# Crystals of space group C2/m: formation energy, volume per atom and maximum atomic spin moment

This entry collects calculated values of the formation energy, volume per atom and maximum atomic spin moment for 11 crystals of space group C2/m. All calculations were carried out in VASP at the PBE+U level.

\begin{tabular}{lrrr}
\hline
crystal & formation energy (eV/atom) & volume per atom (Å³) & max. spin moment of an atom (μB) \\
\hline
Na4FeNi2O6 & -1.38 & 13.6 & 3.0 \\
K2V9O19 & -2.36 & 12.2 & 1.4 \\
NaV2CoO6 & -2.11 & 12.7 & 1.0 \\
FeOsO4 & -1.53 & 10.9 & 4.2 \\
V2Cd2O7 & -2.08 & 14.9 & 0.0 \\
KV2MoO8 & -2.28 & 17.3 & 0.9 \\
Ti2Cr2O7 & -2.74 & 12.6 & 2.8 \\
FeNiW2O8 & -1.94 & 13.3 & 3.8 \\
Gd3Pd7P4 & -0.98 & 17.1 & 6.9 \\
EuCu10P4 & -0.25 & 14.2 & 6.7 \\
V3ZnCu2O8 & -1.92 & 11.0 & 1.4 \\
\hline
\end{tabular}

The formation energy ranges from −2.74 eV/atom for Ti2Cr2O7 to −0.25 eV/atom for EuCu10P4. The maximum atomic spin moment and the formation energy tend to increase together: where the maximum atomic spin moment is larger, the formation energy is mostly higher too.

One departure from this pattern concerns Ti2Cr2O7 and V2Cd2O7. The maximum atomic spin moment of Ti2Cr2O7 is larger (2.8 μB against 0.0 μB), while its formation energy is lower (−2.74 eV/atom against −2.08 eV/atom). For the subset of 5 crystals that contain vanadium, the average formation energy amounts to −2.15 eV/atom, whereas the other crystals give an average of −1.47 eV/atom.